Mean nearest-neighbour distance and band gap of crystals of space group Cm that contain arsenic

This entry collects mean nearest-neighbour distance and band gap of 9 crystals of space group Cm that contain arsenic. We calculated everything with LDA, using GPAW 26.7.0. Mean atomic mass is worked out from the formula, not computed in the runs.

```
crystal        mean nearest-neighbour distance (Å)  mean atomic mass (u)  band gap (eV)
Mg6Sb3As                                    2.7467                    59           0.22
Mg6BiAs3                                    2.6491                    58           0.49
GaIn4As5                                    2.5546                    90           0.00
AlGa2InSb2As2                               2.5081                    84           0.17
TaNbWAsP2                                   2.4875                    99           0.00
Al2In2As3P                                  2.4576                    67           0.70
Al4AsP3                                     2.3617                    34           1.31
Ga4AsP3                                     2.3604                    56           1.32
B4AsP3                                      1.9522                    26           0.82
```

Mean atomic mass and band gap tend to move in opposite directions here: where the mean atomic mass is higher, the band gap is mostly smaller. Ga4AsP3 and B4AsP3 don't fit this. The mean atomic mass of Ga4AsP3 is higher (56 u vs. 26 u), but its band gap of 1.32 eV is larger than the 0.82 eV of B4AsP3. Mean band gap: 0.83 eV for the 5 crystals that contain phosphorus, 0.22 eV for all others.

Expect the LDA band gaps to be smaller than measured ones, as they usually are. Keep in mind that these calculations say nothing about whether every crystal here can actually be made. Some exist only on paper.